A table of product of resistivity and mean free path and mean nearest-neighbour distance for crystals of space group F-43m

Collected here are the product of resistivity and mean free path and mean nearest-neighbour distance of 9 crystals of space group F-43m, as obtained from PBEsol calculations in GPAW. No calculation is needed for the mean atomic mass, which is given by the formula.

```
crystal,mean atomic mass (u),resistivity × mean free path (×10⁻¹⁶ Ω m²),mean nearest-neighbour distance (Å)
Li2AlAg,37,8.85,2.705
Li2PtSb,83,11.56,2.723
TaW2Mo,161,8.40,2.749
ZrTiIrMo,107,8.01,2.753
Li2InAu,81,9.69,2.788
Li2AuSn,82,11.90,2.793
Li2InAg,59,9.60,2.807
Li2AgSn,60,11.96,2.810
Li2HgSn,83,43.52,2.914
```

Among these crystals, the largest product of resistivity and mean free path belongs to Li2HgSn (43.52 ×10⁻¹⁶ Ω m²) and the smallest product of resistivity and mean free path to ZrTiIrMo (8.01 ×10⁻¹⁶ Ω m²). In most cases, a crystal with a larger product of resistivity and mean free path also has a larger mean nearest-neighbour distance.

An exception to the tendency is found in Li2AlAg and ZrTiIrMo, where the product of resistivity and mean free path is larger for Li2AlAg (8.85 ×10⁻¹⁶ Ω m² versus 8.01 ×10⁻¹⁶ Ω m²) while the mean nearest-neighbour distance of Li2AlAg is smaller (2.705 Å versus 2.753 Å). The 3 crystals that contain tin have a mean product of resistivity and mean free path of 22.46 ×10⁻¹⁶ Ω m², the others one of 9.35 ×10⁻¹⁶ Ω m².